For 7 crystals that contain molybdenum, we calculated the minimum direct gaps with WC in PySCF 2.15.1, and the results are collected below. Structures were not relaxed in these runs but taken from a prior relaxation with PBE+D3(BJ). No calculation is needed for the mean atomic mass, which is fixed by the chemical formula.

```
crystal,structure,mean atomic mass (u),minimum direct gap (eV)
WMoS4,P-6m2,68,1.551
MoSeS,R3m,69,1.672
MoSe2,R3m,85,1.554
MoSe2,P6_3/mmc,85,1.473
WMoSe4,P-6m2,99,1.326
W2Mo2TeSe7,P3m1,103,1.343
WMoTe4,P-6m2,132,0.943
```

The minimum direct gap ranges from 0.943 eV for WMoTe4 up to 1.672 eV for MoSeS. Crystals with a larger minimum direct gap mostly show a lower mean atomic mass, with some exceptions. One exception is MoSeS against WMoS4: MoSeS has the larger minimum direct gap (1.672 eV against 1.551 eV), yet its mean atomic mass is higher, at 69 u compared with 68 u. The 4 crystals that contain tungsten have a mean minimum direct gap of 1.291 eV, compared with 1.566 eV for the rest. The series WMoS4 1.551 eV, WMoSe4 1.326 eV, WMoTe4 0.943 eV changes a single element down a group, and the minimum direct gap falls with each step.